Calculated ionisation energy, minimum direct gap, electron affinity and surface energy of films with (100) faces that contain iodine

The table that follows gathers 8 films with (100) faces that contain iodine together with their ionisation energy, minimum direct gap, electron affinity and surface energy. The values are not measured but calculated, with r2SCAN as implemented in VASP.

```
crystal         crystal structure    film  ionisation energy (eV)  minimum direct gap (eV)  electron affinity (eV)  surface energy (J/m²)
RbAuI3(100)                  C2/m  17.6 Å                     5.3                    0.865                     4.6                  0.128
Cs2PdI6(100)               I4/mmm   8.9 Å                     6.1                    1.060                     5.1                  0.126
Rb2SiI5Br(100)               I4mm   3.9 Å                     5.8                    1.348                     4.5                  0.113
SrBiIO2(100)                 Cmcm   8.8 Å                     5.7                    1.356                     4.4                  0.925
Au4IN(100)                  I-4m2   7.2 Å                     4.6                    1.368                     3.7                 −0.105
InI(100)                     Cmcm   9.5 Å                     5.4                    2.039                     3.4                  0.136
Ca3H2I4(100)               I4/mmm   4.5 Å                     6.5                    3.233                     3.3                  0.232
CsBaI3(100)                  Pnma   9.1 Å                     6.2                    4.170                     2.1                  0.125
```

There is a tendency, though not a strict one, for the electron affinity to decrease as the minimum direct gap increases. Consider Cs2PdI6(100) and RbAuI3(100). The minimum direct gap is 1.060 eV for Cs2PdI6(100) and 0.865 eV for RbAuI3(100), so Cs2PdI6(100) has the larger minimum direct gap. Its electron affinity, however, is larger: 5.1 eV, as against 4.6 eV. No crystal in the table exceeds Cs2PdI6(100) in electron affinity (5.1 eV), and none falls below CsBaI3(100) (2.1 eV).